# Substitution energy and change in volume per atom of oxygen-doped crystals from calculation

The following table gives substitution energy and change in volume per atom for 9 oxygen-doped crystals. The values were obtained with SevenNet-l3i5+D3(BJ), as implemented in SevenNet.

```
crystal   crystal structure                                                               defect  substitution energy (eV)  change in volume (%)
Y2Sc3N5                C2/m                                            O-doped, cell of 30 atoms                    -3.196                -0.070
ScIn3N4                P3m1                                            O-doped, cell of 32 atoms                    -2.972                 0.134
LaBN2                   P-1                                            O-doped, cell of 24 atoms                    -2.899                -0.368
Sc3Al2N5               R-3m                                            O-doped, cell of 40 atoms                    -2.727                 0.586
AlN                wurtzite  O-doped, +2.4% biaxial strain in the (0001) plane, cell of 48 atoms                    -1.597                 0.565
GaAl3N4               Pm-3m                                            O-doped, cell of 32 atoms                    -1.192                 1.038
Si3Ge3N8                 R3                                            O-doped, cell of 28 atoms                    -0.483                 1.078
LiHF2                  R-3m                                            O-doped, cell of 32 atoms                     3.191                 1.420
Al2GaF9                Cmmm                                            O-doped, cell of 24 atoms                     3.747                 0.867
```

As a tendency, the substitution energy is higher for the crystals with a larger change in volume per atom. O-doped Si3Ge3N8 does not follow this tendency: its change in volume per atom is larger than that of O-doped Al2GaF9 (1.078 % compared with 0.867 %), yet its substitution energy is lower (-0.483 eV compared with 3.747 eV). A mean change in volume per atom of 0.217 % is found for the 3 crystals that contain scandium, against 0.767 % for the remaining ones.

The defects carry no charge, and the pure elements serve as the reservoir for exchanged atoms in the energies.